## Computed band gap and effective electron mass of selected sheets that contain selenium

For 6 sheets that contain selenium, band gap and effective electron mass were computed at the optB88-vdW level using SIESTA and are summarized in the table. Crystal structures were relaxed beforehand with r2SCAN+D3(BJ).

```
crystal,form,band gap (eV),electron mass (mₑ)
Pt2Sn2SeS7,single layer,1.61,0.60
Mo2SeS3,single layer,1.56,0.48
WMoSe3S,single layer,1.54,0.46
MoSe2,4 layers,0.93,0.56
HfSeS,3 layers,0.82,0.47
BiSbTe2Se,single layer,0.80,0.10
```

Among the listed crystals, band gap is largest for Pt2Sn2SeS7 (1.61 eV) and smallest for BiSbTe2Se (0.80 eV). A larger effective electron mass is mostly accompanied by a larger band gap. Compared with Mo2SeS3, MoSe2 has a larger effective electron mass (0.56 mₑ against 0.48 mₑ), while its band gap is smaller (0.93 eV against 1.56 eV).